The minimum optical phonon frequency, elastic constant C33 and transverse speed of sound given below for 11 crystals of space group P-62m were obtained from PET-OMat-S calculations performed with UPET 0.3.1.

```
crystal      min. optical phonon at Γ (cm⁻¹)  C33 (GPa)  transverse speed of sound (km/s)
Li6CoSn2                              -28.68      86.74                              2.25
Ca3Ag3SbAs2                            57.44      93.47                              2.34
LaNiAg                                 72.02     106.71                              1.70
Hf6Ga2Mo                               53.68     112.17                              1.55
Zr6GeBi2                               73.22     124.46                              2.33
ZrHfSn                                 55.34     133.67                              2.31
VPdSi                                  98.08     176.41                              3.11
VPtSi                                  91.75     225.05                              2.81
VNiSi                                 137.98     227.32                              3.96
TaMnSi                                117.84     251.31                              3.34
HfIrSi                                 59.75     288.37                              2.72
```

As a rule, though not in every case, the elastic constant C33 is higher for crystals whose transverse speed of sound is higher. The trend does not hold for Li6CoSn2 and Hf6Ga2Mo. The transverse speed of sound is higher for Li6CoSn2 (2.25 km/s) than for Hf6Ga2Mo (1.55 km/s), but the elastic constant C33 of Li6CoSn2, 86.74 GPa, is lower than the 112.17 GPa of Hf6Ga2Mo. Imaginary phonon frequencies are listed here as negative numbers. Their presence shows that the structure is not stable in the form considered.